**Computed maximum atomic spin moments of crystals that contain lanthanum**

Here are 13 crystals that contain lanthanum with their maximum atomic spin moments. None of these numbers were measured. They come from r2SCAN calculations run in the unnamed code. The atom positions and cell shapes come from an earlier relaxation with PBE. Unlike the other values, the mean atomic mass is fixed by the formula alone.

| crystal | structure | mean atomic mass (u) | max. spin moment of an atom (μB) |
|---|---|---|---|
| LaGd3O6 | Pm | 70.7 | 6.85 |
| La2MnSiO6 | P-1 | 45.7 | 4.15 |
| LaMnO3 | R-3c | 48.4 | 3.42 |
| La2FeSiO6 | P-1 | 45.8 | 3.36 |
| LaErAsP | R3m | 103.0 | 2.80 |
| BaLaCo2O6 | P4/mmm | 49.0 | 2.00 |
| La2NiSiO6 | P-1 | 46.1 | 1.67 |
| LiLa2RuO6 | P2_1/c | 48.2 | 1.58 |
| La4NiPdO8 | C2/m | 60.6 | 1.53 |
| Ba3LaRu2O9 | P6_3/mmc | 59.8 | 1.39 |
| KLaV2O6 | P4/mmm | 37.6 | 0.83 |
| La2AlRuO6 | I4/m | 50.2 | 0.58 |
| La2ScTiO6 | I4/m | 46.7 | 0.51 |

The mean atomic mass and the maximum atomic spin moment vary here without a clear connection. Split the table in two. The 3 crystals that contain ruthenium average 1.18 μB in maximum atomic spin moment, the rest 2.71 μB.